### Memo on lattice parameter b and lattice parameter a of crystals of space group Cmm2 that contain molybdenum

This memo covers 7 crystals of space group Cmm2 that contain molybdenum. For each one the table gives the lattice parameter b and lattice parameter a, calculated with EAM in LAMMPS 22 Jul 2025.

| crystal | b (Å) | a (Å) |
|---|---|---|
| TaW2Mo3 | 4.49 | 3.17 |
| Ta2W3Mo | 4.53 | 3.19 |
| TaW2Mo | 4.51 | 3.19 |
| WMo | 4.47 | 3.16 |
| TaWMo2 | 4.51 | 3.18 |
| TiTa3Mo4 | 4.54 | 3.21 |
| W3Mo5 | 4.47 | 3.16 |

Sorting the table by lattice parameter b puts most crystals in a similar order by lattice parameter a, so a larger lattice parameter b usually means a larger lattice parameter a.